## Electron affinity and ionisation energy for a set of films with (110) faces

Below are 6 films with (110) faces with their electron affinity and ionisation energy. I computed every value in SIESTA at the vdW-DF-C09 level.

| crystal | crystal structure | film | electron affinity (eV) | ionisation energy (eV) |
|---|---|---|---|---|
| KH(110) | rock salt | 15.9 Å | 0.4 | 3.103 |
| MgZnO2(110) | P4/mmm | 10.7 Å | 3.1 | 4.576 |
| CdTe(110) | zinc blende | 7.0 Å | 3.6 | 5.162 |
| InSb(110) | zinc blende | 9.2 Å | 3.8 | 4.499 |
| GaAs(110) | zinc blende | 12.1 Å | 3.9 | 4.877 |
| GaAgSe2(110) | I-42d | 6.3 Å | 4.3 | 5.791 |

The electron affinity is largest for GaAgSe2(110), at 4.3 eV, and smallest for KH(110), at 0.4 eV. Most crystals with a larger electron affinity also come out with a higher ionisation energy. Against this tendency, the ionisation energy of InSb(110) (4.499 eV) is lower than that of MgZnO2(110) (4.576 eV), although InSb(110) has a larger electron affinity (3.8 eV against 3.1 eV).